Properties of crystals of space group Pm: mean nearest-neighbour distance and density

This table contains mean nearest-neighbour distance and density of 14 crystals of space group Pm, computed at the PET-OMAD-S level with UPET. The mean atomic mass was obtained from the formula, not from the calculations.

```
crystal       mean nearest-neighbour distance (Å)  mean atomic mass (u)  density (g/cm³)
HfSi5N8                                      1.75                  30.8             4.47
Sc4AlGa3N8                                   1.97                  33.0             4.41
Zn3MoN4                                      1.88                  43.5             5.89
HfGe2N4                                      1.87                  54.3             6.56
Ni2PdRuSi4                                   2.34                  54.7             7.04
Al4In6As2P7N                                 2.37                  58.9             4.31
Hf2Ta3V3C8                                   2.12                  71.8            11.32
Si4Ge6SnPb                                   2.43                  72.8             5.07
GaIn3As2P2                                   2.49                  78.2             5.13
Al5InSb6                                     2.67                  81.7             4.53
Ge5Sn3                                       2.55                  89.9             5.48
Zn2Hg2Te3Se                                  2.61                 124.2             6.95
TaNbTe5                                      2.68                 130.3             6.27
Bi2SbAs                                      2.87                 153.7             8.46
```

Of the listed crystals, Bi2SbAs has the largest mean nearest-neighbour distance, at 2.87 Å, and HfSi5N8 the smallest, at 1.75 Å. Crystals with a higher mean atomic mass mostly have a larger mean nearest-neighbour distance as well. One exception is given by HfGe2N4 and Sc4AlGa3N8, with values of mean atomic mass of 54.3 u and 33.0 u and values of mean nearest-neighbour distance of 1.87 Å and 1.97 Å. Here the crystal with the higher mean atomic mass, HfGe2N4, has the smaller mean nearest-neighbour distance. A similar mean atomic mass, 54.3 u for HfGe2N4 and 54.7 u for Ni2PdRuSi4, is accompanied by a clearly different mean nearest-neighbour distance: 1.87 Å and 2.34 Å respectively.